Calculated volume per atom and formation energy of crystals that contain bismuth

Using CP2K 2026.2 at the LDA level, we calculated the volume per atom and formation energy of 10 crystals that contain bismuth. The table summarizes the results. Mean atomic masses follow from the composition and are not outputs of the calculations.

| crystal | structure | volume per atom (Å³) | formation energy (eV/atom) | mean atomic mass (u) |
|---|---|---|---|---|
| Bi7Sb | R3m | 33.612 | 0.01 | 198.1 |
| InAgBi2 | P-6m2 | 27.222 | 0.09 | 160.2 |
| Ga3InBBi5 | R3m | 29.552 | 0.27 | 138.0 |
| Ga2Bi2Te3 | R-3m | 27.736 | -0.14 | 134.3 |
| BiSb7 | R3m | 30.460 | 0.01 | 132.7 |
| ZrTiCo2Bi2 | P-4m2 | 18.066 | -0.39 | 112.5 |
| Ga4In4BiSb3As4 | R3m | 28.066 | -0.15 | 100.8 |
| BiSbS2 | P3m1 | 24.840 | -0.28 | 98.7 |
| BiSbS3 | Cc | 23.529 | -0.28 | 85.4 |
| ScBi2SbS6 | R3m | 22.927 | -0.78 | 77.7 |

Crystals with a larger volume per atom tend to have a higher formation energy as well. The trend does not hold for Bi7Sb and Ga3InBBi5. Although the volume per atom of Bi7Sb is larger (33.612 Å³ versus 29.552 Å³), its formation energy, 0.01 eV/atom, is lower than that of Ga3InBBi5, 0.27 eV/atom. For the 3 crystals that contain sulfur, the volume per atom averages 23.765 Å³, compared with 27.816 Å³ for the rest.

Compared with measurement, LDA generally yields slightly compressed volumes and thus slightly overestimated densities.